I calculated the Young's modulus and Debye temperature of 14 crystals of four elements with PBEsol. The program used was GPAW. The results are collected in the table. The mean atomic mass column was not calculated. It comes from the formula of each crystal.

| crystal | Young's modulus (GPa) | elastic Debye temperature (K) | mean atomic mass (u) |
|---|---|---|---|
| Sc2AsPO8 (I-4m2) | 197.41 | 647 | 27 |
| Si4GeSnC2 (I-4) | 199.14 | 570 | 41 |
| Nb4Co4SiGe3 (P-43m) | 276.40 | 498 | 71 |
| CaSbAsO6 (P312) | 150.94 | 495 | 37 |
| Be2GeSnP4 (I-4) | 138.71 | 485 | 42 |
| Mg6SiTe2C (Fm-3m) | 85.14 | 374 | 44 |
| In2BSbAs2 (Imm2) | 91.49 | 285 | 85 |
| Mg2AlCuSe4 (I-42m) | 52.46 | 257 | 57 |
| LiGaSeS (Cm) | 42.63 | 253 | 47 |
| ZnCd3Se3S (Amm2) | 49.87 | 210 | 84 |
| ZnHgSeS (P3m1) | 53.62 | 202 | 94 |
| ZnCdSn2Sb4 (I-4) | 54.54 | 199 | 113 |
| AlCd2CuTe4 (I-42m) | 49.78 | 195 | 103 |
| CsPbBr2Cl (P4/mmm) | 24.41 | 140 | 107 |

Nb4Co4SiGe3 has a Young's modulus of 276.40 GPa. This is the highest Young's modulus in the table. CsPbBr2Cl has the lowest Young's modulus, at 24.41 GPa. The Young's modulus and the Debye temperature seem to rise together. There may be exceptions to this. The trend does not hold for ZnCdSn2Sb4 and LiGaSeS. ZnCdSn2Sb4 has a Young's modulus of 54.54 GPa, while LiGaSeS has 42.63 GPa. However, ZnCdSn2Sb4 has a Debye temperature of 199 K, which is lower than the 253 K of LiGaSeS.